### Work function and surface energy computed for a set of films with (100) faces

Below are calculated work function and surface energy for 11 films with (100) faces. The method throughout is r2SCAN, and the code is the unnamed code.

```
crystal	crystal structure	film	work function (eV)	surface energy (J/m²)
Mo2SiGe(100)	P2_1	14.8 Å	4.3	1.9
NbAl3(100)	I4/mmm	7.7 Å	4.3	2.2
PdSi(100)	Pnma	5.5 Å	5.0	1.6
AlCu8(100)	I4/mmm	7.6 Å	4.5	1.8
Sc4AlN5(100)	C2/m	9.0 Å	3.3	3.7
AlBP2(100)	C2/m	17.7 Å	5.3	0.9
La2SbTe3(100)	P4/nmm	11.1 Å	4.8	0.8
AlCoAg(100)	I4mm	4.3 Å	4.0	1.9
BaMgAgGe2(100)	I-4m2	4.5 Å	2.8	0.8
TiGe2(100)	Fddd	3.7 Å	4.2	1.4
In4CuAg(100)	I422	6.8 Å	4.2	0.5
```

Of all the entries, AlBP2(100) has the largest work function, at 5.3 eV, and BaMgAgGe2(100) has the smallest, at 2.8 eV. In this table, the work function and the surface energy show no clear relation to each other.